Formation energy and minimum direct gap for a set of crystals that contain silicon

In this exercise we examine 11 crystals that contain silicon. The table reports their formation energy and minimum direct gap, each calculated with r2SCAN as implemented in GPAW 26.7.0.

| crystal | structure | formation energy (eV/atom) | minimum direct gap (eV) |
|---|---|---|---|
| TiSi3O8 | P3 | -2.9666 | 4.88 |
| TiSiGeO6 | P2 | -2.5755 | 4.85 |
| Si3Ge3N8 | Cc | -0.6810 | 4.17 |
| Tl6SiGeF14 | Cmmm | -2.4765 | 3.86 |
| SiSn5C6 | P31m | 0.5435 | 1.75 |
| Cd4SiSnO8 | P2/m | -1.6677 | 1.33 |
| ZrSiC2 | Pm | -0.2342 | 0.88 |
| Si7Ge | Amm2 | 0.0065 | 0.85 |
| Si2Ge2SnC | Imm2 | 0.1784 | 0.57 |
| Cu2HgSiTe4 | Pmn2_1 | -0.1629 | 0.44 |
| Si3Bi4 | P-43m | 0.3016 | 0.35 |

A general tendency may be observed here: the larger the minimum direct gap, the lower, as a rule, the formation energy. Consider, as a counterexample, SiSn5C6 and Cu2HgSiTe4. The minimum direct gap is 1.75 eV for SiSn5C6 and 0.44 eV for Cu2HgSiTe4, whereas the formation energy is 0.5435 eV/atom and -0.1629 eV/atom, so the formation energy of SiSn5C6 is higher despite its larger minimum direct gap. The mean formation energy is -2.4033 eV/atom among the 3 crystals that contain oxygen and -0.3156 eV/atom among the rest. It should be borne in mind that calculations of this kind do not show whether all of these crystals can be made. Some of them exist only on paper.